Calculations with r2SCAN, performed in GPAW 26.7.0, provide the band gap and lattice parameter a of 12 crystals of space group F-43m that contain oxygen, which are shown in the table.

| crystal | band gap (eV) | a (Å) |
|---|---|---|
| TiCO4 | 3.908 | 7.3133 |
| SiGeO4 | 4.954 | 7.7006 |
| TiSiO4 | 4.589 | 7.9137 |
| NaLaHfTiO6 | 2.907 | 7.9677 |
| SrTiSnPbO6 | 3.451 | 7.9900 |
| BaSrHfGeO6 | 4.830 | 7.9958 |
| BaSrZnWO6 | 3.392 | 8.0466 |
| SrCaZrHfO6 | 4.082 | 8.2265 |
| BaNaNbBiO6 | 0.000 | 8.3600 |
| Zn4SiSnO8 | 2.092 | 8.4116 |
| MnGa4FeO8 | 0.000 | 8.4513 |
| Cd4SiSnO8 | 1.234 | 8.9513 |

A larger band gap usually goes together with a smaller lattice parameter a in this table. The comparison of SrCaZrHfO6 with NaLaHfTiO6 runs against this pattern. Although SrCaZrHfO6 has a larger band gap (4.082 eV versus 2.907 eV), its lattice parameter a of 8.2265 Å is larger than that of NaLaHfTiO6 (7.9677 Å). In this set, Cd4SiSnO8 stands at the top in lattice parameter a, with 8.9513 Å, and TiCO4 at the bottom, with 7.3133 Å.